Here we have 12 crystals of space group P4_2/mnm, and the table gives their minimum optical phonon frequency, density and maximum zone-centre phonon frequency without LO shift as we calculate them with SevenNet-l3i5 in SevenNet 0.13.0. We work out the mean atomic mass from the formula, so it isn't a result of the calculations.

```
crystal  min. optical phonon at Γ (cm⁻¹)  density (g/cm³)  mean atomic mass (u)  max. phonon at Γ, no LO shift (cm⁻¹)
Zn3Co                               31.8              6.8                    64                                 352.9
ZnBi2O6                             56.5              7.9                    64                                 603.9
Ta2CdO6                             39.4              8.2                    63                                 843.6
Na3AgO3                             58.6              3.5                    32                                 545.3
Ta2ZnO6                             34.8              8.1                    58                                 849.7
MgNb2O6                           -103.6              4.7                    34                                 814.8
Al3Co                               33.3              3.8                    35                                 426.6
LuCo4P2                             89.0              9.1                    68                                 364.1
CuBi2O6                             45.5              7.9                    64                                 527.6
SnO2                               112.1              6.6                    50                                 723.8
LuPt4P2                            -55.5             14.6                   145                                 369.6
ZnO                                 48.4              5.2                    41                                 541.6
```

LuPt4P2 has the highest density in the table, 14.6 g/cm³, and Na3AgO3 has the lowest, 3.5 g/cm³. The table shows a clear tendency. Crystals whose mean atomic mass is higher mostly have a density that is higher too. Take Zn3Co and Ta2ZnO6. The mean atomic mass of Zn3Co is higher, 64 u against 58 u, but its density, 6.8 g/cm³, is lower than that of Ta2ZnO6, 8.1 g/cm³. Why is Zn3Co less dense than Ta2ZnO6 when its atoms are heavier? It comes down to room. The volume per atom of Zn3Co is 15.541 Å³, while that of Ta2ZnO6 is 11.878 Å³, and density is mass over volume per atom. Check the signs in the phonon table. A negative entry means the frequency is imaginary, and with an imaginary frequency the structure cannot stay stable in this form.